The table lists density and lattice parameter a for 7 crystals of space group Pn-3m, calculated at the PBE+D3(BJ) level with CP2K. The mean atomic mass is not a calculated result but follows from the formula.

\begin{tabular}{lrrr}
\hline
crystal & mean atomic mass (u) & density (g/cm³) & a (Å) \\
\hline
Zn3Sb2 & 87.93 & 5.85 & 6.296 \\
In2O & 81.88 & 6.14 & 5.102 \\
Ag2O & 77.25 & 7.09 & 4.771 \\
Zn3As2 & 69.20 & 5.65 & 5.879 \\
Zn3P2 & 51.62 & 4.77 & 5.643 \\
Cu2O & 47.70 & 6.08 & 4.275 \\
Li2O & 9.96 & 1.43 & 4.113 \\
\hline
\end{tabular}

A larger lattice parameter a generally goes with a higher mean atomic mass across these crystals. Compare Zn3As2 with In2O: the lattice parameter a is 5.879 Å against 5.102 Å, while the mean atomic mass is 69.20 u against 81.88 u, so the mean atomic mass of Zn3As2 is lower despite its larger lattice parameter a. Zn3P2 and Ag2O likewise break the trend. The lattice parameter a of Zn3P2 is larger, at 5.643 Å compared with 4.771 Å, whereas its mean atomic mass is lower: 51.62 u against 77.25 u for Ag2O. Among these crystals, the largest lattice parameter a belongs to Zn3Sb2 and the smallest lattice parameter a to Li2O. The lattice parameter a increases steadily through Zn3P2 5.643 Å, Zn3As2 5.879 Å, Zn3Sb2 6.296 Å, where a single element descends its group.